Calculated values of distance to the site's neighbours and change in volume per atom for a set of point defects in crystals that contain arsenic

For this table we calculated the distance to the site's neighbours and change in volume per atom of 9 point defects in crystals that contain arsenic, using PBEsol as implemented in VASP 6.6.1.

| crystal | crystal structure | defect | mean distance to neighbours (Å) | change in volume (%) |
|---|---|---|---|---|
| NbAs2 | C2/m | 8.33% Si | 2.635 | -0.72 |
| AlInAs2 | P-4m2 | 25% Sn | 2.677 | 1.26 |
| CdAs2 | I4_122 | 25% Bi | 2.867 | 6.41 |
| Al5As2P3 | R3m | Ga-doped, cell of 30 atoms | 2.410 | -0.08 |
| Ga2InAs3 | Cm | 25% Sn, +0.8% biaxial strain in the (10-10) plane | 2.659 | 3.94 |
| BaFe2As2 | I4/mmm | 10% Co | 2.300 | -0.05 |
| AlGaIn2As4 | R3m | 12.5% Ge | 2.501 | -0.46 |
| AlAs | rock salt | 3.7% Zn | 2.647 | 0.01 |
| Nb2AsP | Imm2 | 11.1% Ge | 2.604 | 0.05 |

Looking at distance to the site's neighbours and change in volume per atom side by side, most crystals with a larger distance to the site's neighbours also show a larger change in volume per atom. The trend does not hold for NbAs2 with 8.33% Si and BaFe2As2 with 10% Co. NbAs2 with 8.33% Si has a larger distance to the site's neighbours than BaFe2As2 with 10% Co (2.635 Å and 2.300 Å). Its change in volume per atom of -0.72 % is still smaller than the -0.05 % of BaFe2As2 with 10% Co. With a distance to the site's neighbours of 2.659 Å for Ga2InAs3 with 25% Sn and 2.647 Å for AlAs with 3.7% Zn, the two are almost equal in distance to the site's neighbours. Their change in volume per atom values, 3.94 % and 0.01 %, are not.